Formation energy, lattice parameter c and mean nearest-neighbour distance calculated for crystals of space group Pc that contain phosphorus

The following table summarizes the formation energy, lattice parameter c and mean nearest-neighbour distance of 8 crystals of space group Pc that contain phosphorus, as calculated with UPET at the PET-OMat-S level.

<table>
<tr><th>crystal</th><th>formation energy (eV/atom)</th><th>c (Å)</th><th>mean nearest-neighbour distance (Å)</th></tr>
<tr><td>MgAs3P</td><td>−0.22</td><td>7.99</td><td>2.4281</td></tr>
<tr><td>GaIn2SbAsP</td><td>−0.15</td><td>7.46</td><td>2.5739</td></tr>
<tr><td>Ga4SbAs2P</td><td>−0.28</td><td>7.10</td><td>2.4616</td></tr>
<tr><td>CeYZn2Cu2P4</td><td>−0.77</td><td>6.92</td><td>2.4797</td></tr>
<tr><td>Nb4SbAsP2</td><td>−0.62</td><td>6.41</td><td>2.5658</td></tr>
<tr><td>TaNbAsP</td><td>−0.75</td><td>6.28</td><td>2.5682</td></tr>
<tr><td>Ta2AsP</td><td>−0.70</td><td>6.25</td><td>2.5595</td></tr>
<tr><td>TaNbP2</td><td>−0.96</td><td>6.20</td><td>2.5378</td></tr>
</table>

Among the crystals considered, MgAs3P has the largest lattice parameter c, at 7.99 Å, while the smallest lattice parameter c, 6.20 Å, is obtained for TaNbP2. Crystals with a higher formation energy tend to have a larger lattice parameter c as well. A deviation is observed for Ta2AsP compared with CeYZn2Cu2P4. Its formation energy is higher (−0.70 eV/atom against −0.77 eV/atom), but its lattice parameter c (6.25 Å) is smaller than that of CeYZn2Cu2P4 (6.92 Å). A mean lattice parameter c of 6.24 Å is obtained for the 3 crystals that contain tantalum, and one of 7.18 Å for the remaining crystals.